The formation energy, minimum optical phonon frequency, density and shear modulus of crystals that contain tin

We look at 7 crystals that contain tin in this table. The columns hold the formation energy, minimum optical phonon frequency, density and shear modulus. Every value was calculated with VASP using PBEsol.

```
crystal               formation energy (eV/atom)  min. optical phonon at Γ (cm⁻¹)  density (g/cm³)  shear modulus (GPa)
Ca2TiSnO6 (P4/mmm)                       -2.6920                          -214.22              4.6                95.07
Sn4Pb2Te3Se3 (P2/m)                      -0.3863                            23.40              7.1                29.23
Ge2SnTe2Se (P3m1)                        -0.2063                            62.09              6.3                30.78
KInSn (half-Heusler)                     -0.0765                           114.12              4.7                14.68
CuSn (NiAs type)                         -0.0657                           115.15              8.2                39.47
VSnH (P-6m2)                             -0.0652                           192.52              7.7                70.53
InSn (NiAs type)                          0.0737                            74.77              6.8                 9.26
```

There is a trend here. As the minimum optical phonon frequency goes up, the formation energy tends to go up too. Expect some exceptions. Here is a case that breaks the rule. CuSn has a minimum optical phonon frequency of 115.15 cm⁻¹, InSn one of 74.77 cm⁻¹. So the minimum optical phonon frequency is higher for CuSn. Its formation energy is -0.0657 eV/atom, though, and that is lower than 0.0737 eV/atom for InSn. For VSnH the minimum optical phonon frequency is 192.52 cm⁻¹. No crystal in the table goes above that. For Ca2TiSnO6 it is -214.22 cm⁻¹, and none goes below. Read the minus signs in this table with care. Each negative phonon frequency marks an imaginary frequency. So the structure, in this form, is not stable.